All of the numbers in the following table come from calculations with BLYP, run in VASP. They give the lattice parameter a and density of 9 crystals with the bcc structure. BLYP usually gives volumes slightly larger than measured ones, and so densities that are slightly too low.

```
crystal,a (Å),density (g/cm³)
K,5.324,0.9
Eu,4.447,5.7
La,4.333,5.7
Na,4.196,1.0
Nb,3.350,8.2
Al,3.316,2.5
Mo,3.205,9.7
Rh,3.131,11.1
Ru,3.107,11.2
```

- As a rule of thumb for this table, a larger lattice parameter a mostly comes with a lower density, even if not every pair of crystals follows it.
- Not every pair follows the trend, however. Eu has a larger lattice parameter a than Na, with 4.447 Å compared with 4.196 Å, but its density of 5.7 g/cm³ is higher than the 1.0 g/cm³ of Na.
- Of all the crystals listed, Ru has the highest density (11.2 g/cm³) and K the lowest (0.9 g/cm³).